This entry covers 12 point defects in crystals that contain oxygen. Their distance to the site's neighbours and maximum gap near the Fermi level come from vdW-DF-cx calculations run in SIESTA 5.4.2.

| crystal | crystal structure | defect | mean distance to neighbours (Å) | max. gap near the Fermi level (eV) |
|---|---|---|---|---|
| MgRh2O4 | spinel | Ir-doped, cell of 28 atoms | 2.07 | 0.76 |
| Ta2O5 | Cmmm | 10% N | 1.93 | 1.16 |
| ScGaCu2O4 | P-3m1 | Zn-doped, cell of 32 atoms | 2.12 | 1.54 |
| Cd4SiGeO8 | P3m1 | 12.5% F | 1.69 | 0.54 |
| Hf3SnO8 | Immm | Bi-doped, cell of 24 atoms | 2.23 | 0.97 |
| SrTiO3 | Imma | 16.7% F | 2.13 | 2.28 |
| La2O3 | Ia-3 | Sc-doped, cell of 40 atoms | 2.20 | 3.35 |
| TiSiO4 | I-4 | Al-doped, cell of 24 atoms | 1.77 | 4.23 |
| Zn3AlInO6 | R3m | 16.7% Cl | 2.61 | 0.49 |
| SrBi2O4 | C2/m | 12.5% S | 2.56 | 2.09 |
| NbVMoO8 | Cm | 12.5% F | 2.10 | 0.74 |
| MgZn3O4 | Pm | 8.33% Al | 1.82 | 1.37 |

Looking at the maximum gap near the Fermi level, Zn3AlInO6 with 16.7% Cl is at the low end of the table with 0.49 eV and Al-doped TiSiO4 at the high end with 4.23 eV. Sorting the crystals by distance to the site's neighbours does not bring any clear order into the maximum gap near the Fermi level. SrTiO3 with 16.7% F and NbVMoO8 with 12.5% F have nearly the same distance to the site's neighbours (2.13 Å and 2.10 Å) but clearly different maximum gaps near the Fermi level (2.28 eV and 0.74 eV).